Crystals of space group Pmmm: computed formation energy, density and volume per atom

Below you find the formation energy, density and volume per atom for 17 crystals of space group Pmmm. The numbers are calculated values. We used SevenNet-0 in SevenNet 0.13.0. The mean atomic mass is listed for comparison. It is worked out from the formula alone.

| crystal | formation energy (eV/atom) | density (g/cm³) | mean atomic mass (u) | volume per atom (Å³) |
|---|---|---|---|---|
| Y2HfTiC8 | 0.0692 | 6.93 | 41.69 | 9.982 |
| NiPtRhRu | 0.0362 | 13.89 | 114.44 | 13.680 |
| FeCoPd2 | 0.0324 | 10.00 | 81.90 | 13.600 |
| Na3Ag3P2 | -0.0377 | 3.80 | 56.82 | 24.822 |
| Fe2CoNi | -0.0474 | 8.37 | 57.33 | 11.374 |
| TiTaW2 | -0.1871 | 14.90 | 149.12 | 16.621 |
| NiCuPdSn | -0.2582 | 9.86 | 86.84 | 14.629 |
| TaCoRhRu | -0.3126 | 13.14 | 110.97 | 14.018 |
| Cd4TeSeS2 | -0.4072 | 6.29 | 90.04 | 23.757 |
| CoNi3Si8 | -0.4084 | 4.80 | 38.31 | 13.252 |
| Nb4As3C | -0.4819 | 7.75 | 76.05 | 16.301 |
| Ge3SnO8 | -1.6202 | 6.13 | 38.72 | 10.496 |
| GeSn3O8 | -1.6396 | 6.47 | 46.40 | 11.903 |
| HfTa2NbO8 | -2.7990 | 8.55 | 63.44 | 12.325 |
| HfTi2NbO8 | -3.0210 | 5.90 | 41.26 | 11.611 |
| BaSrHfNbO6 | -3.0713 | 6.90 | 59.23 | 14.264 |
| ZrTi3O8 | -3.0899 | 4.41 | 30.23 | 11.387 |

Na3Ag3P2 has the largest volume per atom in the table, at 24.822 Å³. Y2HfTiC8 has the smallest volume per atom, at 9.982 Å³. Compare the mean atomic mass with the volume per atom. On the whole, a higher mean atomic mass comes with a larger volume per atom. Compare NiPtRhRu with Na3Ag3P2. The mean atomic mass is 114.44 u for NiPtRhRu and 56.82 u for Na3Ag3P2. By the tendency, you would expect the opposite of what we find: the volume per atom of NiPtRhRu is smaller, 13.680 Å³ against 24.822 Å³. Compare Fe2CoNi with CoNi3Si8 as well. For Fe2CoNi, the mean atomic mass is higher: 57.33 u against 38.31 u. The volume per atom of Fe2CoNi is smaller all the same, with 11.374 Å³ against 13.252 Å³. A similar mean atomic mass does not mean a similar volume per atom. Na3Ag3P2 and Fe2CoNi show this: 56.82 u and 57.33 u for the mean atomic mass, but 24.822 Å³ and 11.374 Å³ for the volume per atom. Calculations like these do not tell us whether all of these crystals can be made. Some exist only on paper.